### Densities of states near the Fermi level in crystals of space group P-62m

Below are densities of states near the Fermi level for 6 crystals of space group P-62m. The values come from LDA calculations run in CP2K 2026.2. No calculation went into the mean atomic mass. It is taken from the formula.

| crystal | DOS within 0.2 eV of the Fermi level (states/eV per atom) | mean atomic mass (u) |
|---|---|---|
| CaCdSn | 0.13 | 90.4 |
| YGaSn | 0.36 | 92.4 |
| Ni6Si2B | 0.42 | 46.6 |
| ZnNiAg | 0.42 | 77.3 |
| Ti6Si2Ge | 0.61 | 46.2 |
| Sc6NiTe2 | 1.29 | 64.8 |

Mostly, the density of states near the Fermi level is lower in crystals whose mean atomic mass is higher. YGaSn and CaCdSn go against this. YGaSn has the higher mean atomic mass (92.4 u against 90.4 u), yet its density of states near the Fermi level is higher: 0.36 states/eV per atom against 0.13 states/eV per atom.

Mean density of states near the Fermi level: 0.71 states/eV per atom for the 3 crystals that contain nickel, 0.37 states/eV per atom for the others. Of all entries, Sc6NiTe2 shows the highest density of states near the Fermi level (1.29 states/eV per atom) and CaCdSn the lowest (0.13 states/eV per atom).